## Crystals of two elements: mean nearest-neighbour distance, density and Fermi velocity

What this table holds is the mean nearest-neighbour distance, density and Fermi velocity of 20 crystals of two elements. None of it is measured: every value comes from WC calculations run in SIESTA.

```
crystal    structure  mean nearest-neighbour distance (Å)  density (g/cm³)  mean Fermi velocity (×10⁵ m/s)
SrBi            Cmcm                                3.397            6.846                             4.2
SnPb       NiAs type                                3.164            8.547                            10.1
MgZr       CsCl type                                3.024            4.508                             3.1
InSe       rock salt                                2.934            6.369                             8.4
Ta3Ag     Cu3Au type                                2.912           15.471                             3.7
TaAl         WC type                                2.852           10.209                             6.0
LiCd           Fd-3m                                2.850            5.563                            10.5
MgAu       CsCl type                                2.831           10.517                            13.3
ZrCu       CsCl type                                2.793            7.660                             3.1
TaAl       CsCl type                                2.770           10.547                             4.4
Li3Ag          Fm-3m                                2.759            3.304                             7.3
HfSi            Cmmm                                2.713            9.990                             5.1
CuPt         WC type                                2.659           15.848                             7.7
TiRu       CsCl type                                2.647            8.657                             7.3
HfCu2         I4/mmm                                2.611           11.678                             2.7
ZrAs     zinc blende                                2.597            5.114                             4.4
NbSi            Cmmm                                2.590            6.443                             7.0
MnNi       CsCl type                                2.493            7.913                             3.3
WN           WC type                                2.192           16.106                             7.3
VC           WC type                                2.103            5.707                             2.8
```

MgAu comes out with the highest Fermi velocity in the table, 13.3 ×10⁵ m/s, while HfCu2 has the lowest, 2.7 ×10⁵ m/s. Knowing the mean nearest-neighbour distance of a crystal here doesn't tell you much about its Fermi velocity, since the two aren't related in any obvious way.

With mean nearest-neighbour distances of 2.852 Å and 2.850 Å, TaAl (WC type) and LiCd are practically level, while their Fermi velocities, 6.0 ×10⁵ m/s and 10.5 ×10⁵ m/s, differ clearly. If you split the table, the 3 crystals that contain zirconium come to a mean Fermi velocity of 3.5 ×10⁵ m/s, and the rest to 6.5 ×10⁵ m/s.